# Calculated density and volume per atom of crystals of space group C2/m that contain nitrogen

Here the calculated density and volume per atom are shown for 14 crystals of space group C2/m that contain nitrogen. The values come from PET-OMAD-S calculations carried out in UPET. The mean atomic mass follows from the formula of each crystal, so it is known before any calculation is run.

```
crystal    density (g/cm³)  mean atomic mass (u)  volume per atom (Å³)
Y2AlN3               5.368                 41.14                 12.72
ZrHf3N4             12.355                 85.34                 11.47
ZrTiN2               6.534                 41.78                 10.62
Sc5Ga2N7             5.138                 33.02                 10.67
AlIn3N4              7.662                 53.43                 11.58
YAl2InN4             6.029                 39.21                 10.80
YSc4N5               4.773                 33.88                 11.79
YSc4Al2N7            4.586                 30.05                 10.88
Zr2CN                7.066                 52.12                 12.25
Hf2TiN3             11.515                 74.48                 10.74
Ti2V2CN              5.424                 37.27                 11.41
YAlInN3              6.318                 45.45                 11.95
Zr2Hf5N7            12.111                 83.78                 11.49
Y2Sc2GaN5            5.555                 40.75                 12.18
```

There is no clear connection here between the mean atomic mass and the volume per atom.